**Minimum direct gap and effective hole mass of crystals of three elements**

The table below lists the minimum direct gap and effective hole mass of 12 crystals of three elements, all calculated with LDA in SIESTA. The crystal structures were relaxed beforehand with PBEsol, a different method from the one used for these values.

```json
[
  {"crystal": "Al3GaSb4", "structure": "P-4m2", "minimum direct gap (eV)": 0.850, "hole mass (mₑ)": 0.131},
  {"crystal": "AlGa4P5", "structure": "R3m", "minimum direct gap (eV)": 1.700, "hole mass (mₑ)": 0.222},
  {"crystal": "In2BN3", "structure": "P6_3mc", "minimum direct gap (eV)": 0.557, "hole mass (mₑ)": 0.236},
  {"crystal": "GaAlN2", "structure": "Cm", "minimum direct gap (eV)": 3.089, "hole mass (mₑ)": 0.598},
  {"crystal": "AlGa2N3", "structure": "C2/c", "minimum direct gap (eV)": 1.246, "hole mass (mₑ)": 0.621},
  {"crystal": "HfTi2O6", "structure": "P-3m1", "minimum direct gap (eV)": 1.688, "hole mass (mₑ)": 0.646},
  {"crystal": "TiSi3C4", "structure": "P-4m2", "minimum direct gap (eV)": 1.302, "hole mass (mₑ)": 0.676},
  {"crystal": "TiSiC2", "structure": "R3m", "minimum direct gap (eV)": 1.319, "hole mass (mₑ)": 1.375},
  {"crystal": "TiSi3O8", "structure": "R-3m", "minimum direct gap (eV)": 4.277, "hole mass (mₑ)": 1.447},
  {"crystal": "Li2CrO4", "structure": "Cmcm", "minimum direct gap (eV)": 2.469, "hole mass (mₑ)": 1.898},
  {"crystal": "NbAlO4", "structure": "Pnc2", "minimum direct gap (eV)": 3.219, "hole mass (mₑ)": 1.957},
  {"crystal": "MgTa2O6", "structure": "P-42_1m", "minimum direct gap (eV)": 3.206, "hole mass (mₑ)": 1.998}
]
```

The largest effective hole mass belongs to MgTa2O6 (1.998 mₑ), the smallest effective hole mass to Al3GaSb4 (0.131 mₑ). If you compare two crystals from the table, the one with the larger minimum direct gap usually also has the larger effective hole mass.

The tendency does not hold for GaAlN2 and TiSiC2. The minimum direct gap of GaAlN2 is larger, 3.089 eV compared with 1.319 eV, but its effective hole mass, 0.598 mₑ, is smaller than that of TiSiC2, 1.375 mₑ. For the 5 crystals that contain oxygen, the effective hole mass averages 1.589 mₑ, compared with 0.551 mₑ for all the others.